The following table holds 10 crystals that contain gallium together with their width of the top valence band, minimum direct gap and shortest interatomic distance, all calculated by me with PBEsol in the unnamed code.

| crystal | top valence band width (eV) | minimum direct gap (eV) | shortest distance (Å) |
|---|---|---|---|
| GaSe (P6_3/mmc) | 2.4 | 0.93 | 2.412 |
| GaN (zinc blende) | 3.7 | 1.70 | 1.948 |
| Ga2Se3 (Cc) | 0.9 | 1.08 | 2.343 |
| GaAs (Pm-3n) | 1.7 | 0.28 | 2.469 |
| Ga2O3 (corundum) | 0.5 | 2.95 | 1.931 |
| GaN (wurtzite) | 2.8 | 1.88 | 1.946 |
| LaGaO3 (R-3c) | 0.7 | 3.84 | 1.974 |
| Ga2O3 (C2/m) | 0.7 | 2.25 | 1.839 |
| Ga2O3 (R-3m) | 0.6 | 2.90 | 1.876 |
| GaP (zinc blende) | 3.5 | 1.80 | 2.355 |

In this table GaAs has the largest shortest interatomic distance, 2.469 Å, and Ga2O3 (C2/m) the smallest, 1.839 Å. The shortest interatomic distance and the minimum direct gap tend to move in opposite directions: where the shortest interatomic distance is larger, the minimum direct gap is mostly smaller. The tendency does not hold for LaGaO3 and Ga2O3 (C2/m): although the shortest interatomic distance of LaGaO3 (1.974 Å) is larger than that of Ga2O3 (C2/m) (1.839 Å), the minimum direct gap of LaGaO3 (3.84 eV) is larger than that of Ga2O3 (C2/m) (2.25 eV). Split into two groups, the table gives a mean shortest interatomic distance of 1.905 Å for the 4 crystals that contain oxygen and 2.245 Å for all others.